### Computed electron affinity and band gap for films with (110) faces

We used GPAW with RPBE to calculate the electron affinity and band gap of 7 films with (110) faces. The table shows the values. All structures were first relaxed with LDA.

| crystal | crystal structure | film | electron affinity (eV) | band gap (eV) |
|---|---|---|---|---|
| Ta2O5(110) | Cmmm | 3.7 Å | 3.75 | 2.780 |
| TiO2(110) | P4_2/mnm | 12.9 Å | 5.03 | 2.199 |
| ScAlN2(110) | – | 8 Å, Sc at the surface | 1.97 | 1.386 |
| ScAl2GaN4(110) | – | 8 Å, Ga at the surface | 3.36 | 1.369 |
| InSb(110) | zinc blende | 4.6 Å | 3.29 | 1.207 |
| PbTe(110) | rock salt | 4.5 Å | 3.17 | 1.169 |
| LuScAl2N4(110) | – | 8 Å, Lu at the surface | 1.68 | 0.479 |

There is a tendency for the band gap to increase with the electron affinity. An exception is InSb(110). Its electron affinity is larger than that of ScAlN2(110) (3.29 eV against 1.97 eV), but its band gap is smaller: 1.207 eV against 1.386 eV. Of all entries, TiO2(110) has the largest electron affinity (5.03 eV). LuScAl2N4(110) has the smallest (1.68 eV).